### Table: density of states near the Fermi level, substitution energy and change in volume per atom of point defects in crystals that contain carbon

This table covers 11 point defects in crystals that contain carbon. It shows density of states near the Fermi level, substitution energy and change in volume per atom. These were computed with HSE06, using the unnamed plane-wave code.

```
crystal	crystal structure	defect	DOS within 0.4 eV of the Fermi level (states/eV per atom)	substitution energy (eV)	change in volume (%)
Sc2C	CdI2 type	W-doped, cell of 27 atoms	0.59	1.5	-2.84
Ta2GaC	P6_3/mmc	Zr-doped, cell of 32 atoms	0.29	-0.6	0.94
Nb2GaC	P6_3/mmc	Sn-doped, cell of 32 atoms	0.32	0.5	1.16
Si4GeC2	R3m	As-doped, cell of 42 atoms	0.14	0.0	0.20
GaMo2C	P6_3/mmc	Nb-doped, cell of 32 atoms	0.44	-1.1	0.52
Cr23C6	Fm-3m	Fe-doped, cell of 29 atoms	0.43	-0.3	-0.30
TiC	rock salt	S-doped, cell of 54 atoms	0.13	-0.4	1.67
Hf8CN4	R-3m	O-doped, cell of 26 atoms	0.36	-0.8	-0.07
NbC	rock salt	Bi-doped, cell of 32 atoms	0.26	7.8	2.89
Ti10Ga6C	P-31m	Ge-doped, cell of 51 atoms	0.59	-0.8	-0.19
TaC	rock salt	Bi-doped, cell of 54 atoms	0.21	7.7	1.58
```

Change in volume per atom and density of states near the Fermi level tend to move in opposite directions. Where the change in volume per atom is larger, the density of states near the Fermi level is usually lower. Sn-doped Nb2GaC and As-doped Si4GeC2 are one exception. The change in volume per atom of Sn-doped Nb2GaC is larger (1.16 % against 0.20 %). But its density of states near the Fermi level is higher (0.32 states/eV per atom against 0.14 states/eV per atom). Defect energies are given for neutral defects, with atoms taken from or added to the pure elements.